Crystals that contain rubidium: band gaps

I ran WC calculations in GPAW 26.7.0 on 7 crystals that contain rubidium, and the table below collects their band gaps. The geometries come from an earlier relaxation with PBE. Mean atomic masses come from the chemical formulas and are not part of the computed results.

| crystal | structure | mean atomic mass (u) | band gap (eV) |
|---|---|---|---|
| RbLiTa2O6 | Amm2 | 55 | 2.447 |
| RbLiNb2O6 | R32 | 37 | 1.667 |
| RbLaMn4As4 | C2/m | 74 | 0.000 |
| CsRbH2 | R-3m | 55 | 2.401 |
| RbBe2BO3F2 | R32 | 22 | 5.998 |
| RbNaGeF6 | P3m1 | 33 | 5.756 |
| RbAgGeF6 | P3m1 | 42 | 2.926 |

Of all entries, RbBe2BO3F2 shows the largest band gap, 5.998 eV. At the other end is RbLaMn4As4, with 0.000 eV. On the whole, a larger band gap mostly comes with a lower mean atomic mass here. I note an exception in RbLiTa2O6 and RbLiNb2O6. The band gap is 2.447 eV for RbLiTa2O6 and 1.667 eV for RbLiNb2O6, and the mean atomic mass is 55 u and 37 u, so the mean atomic mass of RbLiTa2O6 is higher. The 3 crystals that contain fluorine have a mean band gap of 4.893 eV. The others average 1.629 eV.